## Overview of mean nearest-neighbour distance and formation energy in crystals of space group Amm2 that contain boron

The mean nearest-neighbour distance and formation energy shown here for 6 crystals of space group Amm2 that contain boron come from LDA calculations run in SIESTA 5.4.2.

| crystal | mean nearest-neighbour distance (Å) | formation energy (eV/atom) |
|---|---|---|
| InB5As6 | 2.00 | 0.6099 |
| LiSn2B4 | 1.92 | 0.5652 |
| AlB5As6 | 1.98 | 0.4952 |
| ScB5As6 | 2.03 | 0.4570 |
| Hf3Co2RuB3 | 2.30 | −0.7954 |
| Hf3CoRu2B3 | 2.33 | −0.8070 |

The highest formation energy in the table belongs to InB5As6 (0.6099 eV/atom), the lowest to Hf3CoRu2B3 (−0.8070 eV/atom). Where the formation energy is higher, the mean nearest-neighbour distance tends to be smaller. InB5As6 and LiSn2B4 go against this tendency. The formation energy of InB5As6 is higher (0.6099 eV/atom against 0.5652 eV/atom), but its mean nearest-neighbour distance is larger (2.00 Å against 1.92 Å).